Below are the Poisson's ratio, elastic constant C44 and Young's modulus of 11 crystals of two elements. They were calculated with UPET, using PET-OMAD-S.

```
crystal	Poisson's ratio	C44 (GPa)	Young's modulus (GPa)
AlIr (CsCl type)	0.29	131.0	292.29
MgCu2 (cubic Laves)	0.30	53.5	114.73
CdSe (rock salt)	0.30	23.8	78.92
V2Mo (cubic Laves)	0.36	63.0	182.47
LaHg2 (P6/mmm)	0.31	21.9	66.32
SnTe (rock salt)	0.29	9.2	55.84
PdSb2 (Pa-3)	0.34	30.3	91.48
Cu3Pd (Cu3Au type)	0.35	86.8	150.17
SnS (rock salt)	0.32	11.4	66.43
CdAg (CsCl type)	0.41	53.2	46.03
ScAu4 (I4/m)	0.35	66.9	124.93
```

A higher Young's modulus generally went together with a higher elastic constant C44. One exception was SnS: its Young's modulus was higher than that of CdAg (66.43 GPa against 46.03 GPa), yet its elastic constant C44 was lower (11.4 GPa against 53.2 GPa). The highest Young's modulus was found for AlIr, at 292.29 GPa. The lowest Young's modulus belonged to CdAg, at 46.03 GPa.